The table holds 13 point defects in crystals that contain tellurium with their distance to the site's neighbours, change in volume per atom and density of states near the Fermi level, all calculated with PBEsol using the unnamed code.

| crystal | crystal structure | defect | mean distance to neighbours (Å) | change in volume (%) | DOS within 0.4 eV of the Fermi level (states/eV per atom) |
|---|---|---|---|---|---|
| Bi2TeO2 | I4/mmm | 10% Sb | 2.16 | -0.5 | 0.1 |
| FeTe2 | Pnnm | Sb-doped, cell of 24 atoms | 2.55 | -0.3 | 0.4 |
| PdTe2 | CdI2 type | Pt-doped, cell of 27 atoms | 2.69 | 0.2 | 0.4 |
| Cu5Sn2Te7 | C2 | 20% In | 2.83 | 7.8 | 0.3 |
| AlAgTe2 | Pm | 12.5% Cd | 2.87 | 0.8 | 0.5 |
| Hf2SiGeTe2 | P-4m2 | Sn-doped, cell of 24 atoms | 2.97 | 6.4 | 0.3 |
| GaInTe2 | Pm | 8.33% Cd | 2.99 | -0.3 | 0.4 |
| Sb3Te2 | R-3m | P-doped, cell of 65 atoms | 3.02 | -1.0 | 0.5 |
| GaCuTe2 | R3m | Pb-doped, cell of 28 atoms | 3.04 | 5.6 | 0.3 |
| Zr5Te4 | I4/m | 6.67% Ta | 3.08 | -1.0 | 0.6 |
| GeSn2Te4 | P-1 | Bi-doped, cell of 35 atoms | 3.11 | 0.8 | 0.4 |
| InTe | rock salt | Bi-doped, cell of 32 atoms | 3.13 | 1.1 | 0.4 |
| ThGeTe | I4/mmm | P-doped, cell of 30 atoms | 3.39 | -1.3 | 0.3 |

Sorting by the distance to the site's neighbours does not bring the density of states near the Fermi level into any recognisable order. I split the table: the 3 crystals that contain germanium average 3.16 Å in distance to the site's neighbours, the remaining ones 2.84 Å.